## Calculated minimum direct gaps for crystals that contain copper

Calculated quantities: minimum direct gaps. Set: 8 crystals that contain copper. Method: HSE06+D3(BJ). Program: VASP. The crystal structures were relaxed beforehand with PBE. Mean atomic mass is listed for reference. It is determined by the formula and not by the calculations.

| crystal | structure | mean atomic mass (u) | minimum direct gap (eV) |
|---|---|---|---|
| Cu3Ag3N2 | P-4m2 | 68 | 1.37 |
| InCuO2 | R-3m | 53 | 2.47 |
| Cu5AgI6 | Pm | 99 | 2.50 |
| CuI | wurtzite | 95 | 2.63 |
| GaCuO2 | P6_3/mmc | 41 | 3.53 |
| MgCuF3 | P2/m | 29 | 4.35 |
| SrCuF3 | P2/m | 42 | 4.53 |
| CaCuF3 | P2/m | 32 | 4.56 |

A larger minimum direct gap is mostly accompanied by a lower mean atomic mass. Cu5AgI6 and Cu3Ag3N2 deviate from this tendency. Cu5AgI6 has the larger minimum direct gap of the two (2.50 eV against 1.37 eV), yet its mean atomic mass is higher than that of Cu3Ag3N2 (99 u against 68 u). For the subset of 3 crystals that contain fluorine, the average minimum direct gap is 4.48 eV. The complementary subset averages 2.50 eV.